**Crystals that contain gallium and their mean nearest-neighbour distance and transverse speed of sound**

The table below covers 11 crystals that contain gallium. The mean nearest-neighbour distance and transverse speed of sound in it were calculated with PET-OMAD-S, using UPET 0.3.1.

\begin{tabular}{lrrr}
\hline
crystal & structure & mean nearest-neighbour distance (Å) & transverse speed of sound (km/s) \\
\hline
SrGa2Ag3 & P6/mmm & 2.79 & 1.9 \\
GaBSbAs & Immm & 2.53 & 2.0 \\
LiGaSeS & Cm & 2.29 & 2.1 \\
Li2Ga2SeS3 & Cm & 2.27 & 2.3 \\
Al2GaCu3S6 & C2/m & 2.19 & 2.3 \\
GaAs & Pa-3 & 2.43 & 2.6 \\
Ga3As2P & P3m1 & 2.40 & 2.8 \\
Sc3Ta3Ga2N2 & Amm2 & 2.28 & 2.9 \\
Al6GaBAs8 & P-42m & 2.35 & 3.2 \\
AlGaAsN & P222\_1 & 2.10 & 3.3 \\
Ga2InN3 & P3m1 & 1.97 & 3.4 \\
\hline
\end{tabular}

Among these crystals, SrGa2Ag3 has the largest mean nearest-neighbour distance, 2.79 Å, while Ga2InN3 has the smallest, 1.97 Å. Now compare mean nearest-neighbour distance with transverse speed of sound: crystals with a larger mean nearest-neighbour distance mostly have a lower transverse speed of sound.

If you compare Al6GaBAs8 with Al2GaCu3S6, it goes against the trend. Al6GaBAs8 has the larger mean nearest-neighbour distance (2.35 Å against 2.19 Å), and still its transverse speed of sound (3.2 km/s) is higher than that of Al2GaCu3S6 (2.3 km/s). So two crystals can match in mean nearest-neighbour distance and still differ in transverse speed of sound: LiGaSeS and Sc3Ta3Ga2N2 have 2.29 Å and 2.28 Å, but 2.1 km/s and 2.9 km/s.